Below are the Fermi velocity, volume per atom, formation energy and density of 10 crystals that contain antimony. Every value was computed with PBEsol using GPAW.

| crystal | structure | mean Fermi velocity (×10⁵ m/s) | volume per atom (Å³) | formation energy (eV/atom) | density (g/cm³) |
|---|---|---|---|---|---|
| Ca2GaSb | Amm2 | 3.46 | 27.027 | -0.73 | 4.17 |
| AlSb | rock salt | 8.84 | 23.031 | 0.02 | 5.36 |
| LaSb | rock salt | 5.15 | 33.520 | -1.26 | 6.46 |
| Ca2CdSb | Amm2 | 4.84 | 28.761 | -0.70 | 4.54 |
| CdCuSb | half-Heusler | 8.69 | 20.386 | -0.02 | 8.08 |
| BiSb | NiAs type | 7.40 | 31.496 | 0.08 | 8.72 |
| MnNiSb | half-Heusler | 8.01 | 16.392 | -0.16 | 7.95 |
| PdSb | zinc blende | 8.20 | 25.866 | 0.02 | 7.32 |
| InAg2Sb | P4/mmm | 9.47 | 20.734 | 0.08 | 9.06 |
| Cd2SbCl | R3m | 3.79 | 31.980 | -0.26 | 4.96 |

Broadly speaking, crystals whose formation energy is higher mostly have a higher density too. This does not hold for AlSb and MnNiSb. The formation energy of AlSb is higher (0.02 eV/atom against -0.16 eV/atom), but its density of 5.36 g/cm³ is lower than the 7.95 g/cm³ of MnNiSb.